Computed band gap and formation energy for a set of crystals of 5 elements

The table below lists the band gap and formation energy of 9 crystals of 5 elements, as calculated with PBEsol in GPAW.

```
crystal                 band gap (eV)  formation energy (eV/atom)
Tl2CuAgSn4P8 (C2)                0.00                        0.01
HfSi2Ge2Sn3O16 (Pmm2)            1.72                       −2.12
MnAl5Co2CuPt (Pm)                0.00                       −0.51
SrZrSnPbO6 (P4/mmm)              2.02                       −2.40
CdCu4HgSn2Te8 (Amm2)             0.00                       −0.15
LaScInBiO6 (Pm)                  2.02                       −2.36
Ba4BiSb2AsO12 (I4/mmm)           0.00                       −2.03
RbAg3IBrCl2 (P4/mmm)             0.39                       −0.61
Mg2ZrHfTi2O10 (Cm)               3.08                       −3.17
```

Among all entries, Tl2CuAgSn4P8 shows the highest formation energy and Mg2ZrHfTi2O10 the lowest formation energy, with values of 0.01 eV/atom and −3.17 eV/atom respectively. As a broad tendency, the crystals with a higher formation energy are the ones with a smaller band gap, though not in every case. A counterexample appears with RbAg3IBrCl2 and Ba4BiSb2AsO12: with −0.61 eV/atom against −2.03 eV/atom, RbAg3IBrCl2 has the higher formation energy, and still its band gap is larger, at 0.39 eV compared with 0.00 eV. A mean formation energy of −2.42 eV/atom is found for the 5 crystals that contain oxygen, and one of −0.32 eV/atom for the remaining crystals.

The measured band gaps are usually larger than those calculated with PBEsol.